Calculated outward shift of the neighbours, maximum gap near the Fermi level, maximum shift of a host atom and defect formation energy of point defects in crystals that contain nitrogen

The outward shift of the neighbours, maximum gap near the Fermi level, maximum shift of a host atom and defect formation energy given here for 10 point defects in crystals that contain nitrogen are results of PBEsol calculations run in the unnamed plane-wave code.

\begin{tabular}{lrrrrrr}
\hline
crystal & crystal structure & defect & mean outward shift of neighbours (Å) & max. gap near the Fermi level (eV) & max. shift of a host atom (Å) & defect formation energy (eV) \\
\hline
Hf3Ge3N8 & Imm2 & Ge vacancy (5-fold site), cell of 27 atoms & 0.565 & 1.16 & 0.76 & 3.458 \\
AlGa2N3 & Imm2 & Al vacancy, cell of 29 atoms & 0.214 & 1.62 & 0.24 & 9.366 \\
Sc3GaN4 & P4/mmm & Ga vacancy, cell of 31 atoms & 0.171 & 0.23 & 0.20 & 4.721 \\
CsCN & Amm2 & C-on-N antisite, cell of 36 atoms & 0.113 & 3.00 & 0.11 & 4.814 \\
ScAlN2 & Pmmm & Sc vacancy, +1.6\% biaxial strain in the (100) plane, cell of 63 atoms & 0.051 & 0.99 & 0.47 & 9.172 \\
Th2SeN2 & I4/mmm & Se vacancy, cell of 24 atoms & -0.012 & 1.20 & 0.05 & 4.330 \\
AlIn2N3 & Cm & N vacancy (site 4 of 6), cell of 23 atoms & -0.114 & 1.25 & 0.17 & 1.327 \\
ScAlIn3N5 & R3m & N vacancy (site 2 of 5), cell of 29 atoms & -0.118 & 0.82 & 0.13 & 1.672 \\
Si2Ge3SnN8 & Pm & N vacancy (site 2 of 8), cell of 27 atoms & -0.129 & 0.70 & 0.63 & 1.899 \\
Al2GaInN4 & P-42m & Al-on-In antisite, cell of 32 atoms & -0.193 & 2.00 & 0.19 & -3.130 \\
\hline
\end{tabular}

The defect formation energy ranges from −3.130 eV for the Al-on-In antisite in Al2GaInN4 to 9.366 eV for the Al vacancy in AlGa2N3. As a tendency, the outward shift of the neighbours increases with the defect formation energy.

The Sc vacancy in ScAlN2 and the Ge vacancy in Hf3Ge3N8 are one exception to this tendency: the Sc vacancy in ScAlN2 has the higher defect formation energy (9.172 eV against 3.458 eV), yet its outward shift of the neighbours is smaller (0.051 Å against 0.565 Å). For the 3 crystals that contain indium, the mean defect formation energy is −0.044 eV, against 5.394 eV for the rest. Every defect carries no charge. The reference for exchanged atoms is the pure elements.